**Films that contain phosphorus: surface energy and band gap**

For 21 films that contain phosphorus, the table gives surface energy and band gap as calculated with PBEsol in Quantum ESPRESSO.

```
crystal            crystal structure    film  surface energy (J/m²)  band gap (eV)
Ga6As5P(010)                      Cm  11.9 Å                    0.7           0.84
Al2GaIn2P5(010)                   Cm   7.9 Å                    0.8           1.31
GaIn4Sb2P3(11-20)                R3m   6.4 Å                    0.5           0.37
SnP(100)                        I4mm   5.7 Å                    0.8           0.00
Al4GaP5(11-20)                   R3m   3.9 Å                    0.8           2.09
GaInBP3(11-20)                  P3m1   5.6 Å                    0.6           0.00
Ga3AsP2(110)                  Cmc2_1   3.8 Å                    0.6           2.04
SrCaPCl(110)                  P4/mmm  15.2 Å                    0.3           0.48
Nb6AsP5(010)                    Imm2  15.0 Å                    2.9           0.00
Ga5As3P2(100)                   Imm2   5.9 Å                    0.8           0.20
CaGeBP(100)                   P4/nmm   6.0 Å                    0.8           0.00
Ru2AsP(100)                   Pmn2_1   8.0 Å                    1.6           0.00
MnP(100)                        Pnma   5.1 Å                    2.8           0.00
GaIn2P3(100)                   I-4m2   6.1 Å                    0.8           0.35
GaP(0001)                       R-3m  19.1 Å                    1.6           0.00
NbP(11-20)                   WC type   6.6 Å                    2.6           0.00
Nb2AsP(010)                       Pc   4.8 Å                    2.0           0.00
Al2In2As3P(010)                   Cm   8.2 Å                    0.7           1.12
TaNbP2(010)                       Cm   8.3 Å                    3.1           0.00
SrMn2P2(11-20)                 P-3m1   5.7 Å                    1.2           0.00
Ga2InB2P5(100)                 I-4m2   5.4 Å                    0.9           0.00
```

The surface energy and the band gap tend to move in opposite directions: a crystal whose surface energy is higher usually has a smaller band gap. Against the trend, the band gap of Al2GaIn2P5(010) (1.31 eV) is larger than that of GaInBP3(11-20) (0.00 eV), even though the surface energy of Al2GaIn2P5(010) is higher, 0.8 J/m² against 0.6 J/m². Of the crystals in the table, TaNbP2(010) has the highest surface energy, 3.1 J/m², and SrCaPCl(110) the lowest surface energy, 0.3 J/m².